# Calculated values: volume per atom and density of states near the Fermi level of crystals of two elements

Calculations with WC, performed in GPAW, provide the volume per atom and density of states near the Fermi level of the 15 crystals of two elements shown below. Values of the mean atomic mass come from the chemical formula alone and are not outputs of the calculations.

| crystal | structure | volume per atom (Å³) | mean atomic mass (u) | DOS within 0.2 eV of the Fermi level (states/eV per atom) |
|---|---|---|---|---|
| Nb3Al | Pm-3n | 17.051 | 76.4 | 1.5 |
| Ta3Al | Pm-3n | 17.201 | 142.5 | 1.4 |
| NiRu | CsCl type | 12.031 | 79.9 | 1.1 |
| LuMg | CsCl type | 24.828 | 99.6 | 1.1 |
| CaIr2 | cubic Laves | 17.589 | 141.5 | 1.0 |
| Re3Si | Pm-3n | 14.173 | 146.7 | 0.9 |
| ZrCr2 | cubic Laves | 14.664 | 65.1 | 0.7 |
| CaPt5 | P6/mmm | 17.989 | 169.2 | 0.6 |
| Na3In | Fm-3m | 28.834 | 45.9 | 0.6 |
| ScP2 | P6/mmm | 16.258 | 35.6 | 0.5 |
| MgPd | CsCl type | 15.640 | 65.4 | 0.4 |
| Pd3Sn | Fm-3m | 15.878 | 109.5 | 0.4 |
| Ag3Sn | Fm-3m | 18.453 | 110.6 | 0.2 |
| InF | CsCl type | 17.261 | 66.9 | 0.0 |
| TaN | WC type | 10.690 | 97.5 | 0.0 |

No clear relation between the mean atomic mass and the density of states near the Fermi level is apparent in this table.